### Calculated volume per atom and minimum direct gap of crystals of space group P-1

Listed below are 10 crystals of space group P-1 with their volume per atom and minimum direct gap, all calculated with r2SCAN using VASP.

```
crystal,volume per atom (Å³),minimum direct gap (eV)
La3SiI5,42.58,0.5
Zr7As4O8,16.78,0.8
Sr2CrN3,15.66,1.0
AlAuPt2F12,13.13,1.2
Ba4ZrHf3S12,24.68,1.5
Zn2PHSe5,25.38,2.1
TiSi2GeO8,8.81,2.2
ZrSi2GeO8,9.32,3.2
HfSi2GeO8,9.24,3.5
Na5H7Se4O18,11.65,4.2
```

Crystals with a larger volume per atom tend to have a smaller minimum direct gap. Compared with Sr2CrN3, Zn2PHSe5 goes against the tendency. Its volume per atom is larger (25.38 Å³ against 15.66 Å³), but its minimum direct gap is larger (2.1 eV against 1.0 eV). The series TiSi2GeO8 2.2 eV, ZrSi2GeO8 3.2 eV, HfSi2GeO8 3.5 eV shows a minimum direct gap that rises with every step down the group. Crystals that contain oxygen, 5 in number, have a mean minimum direct gap of 2.8 eV, while the rest average 1.3 eV.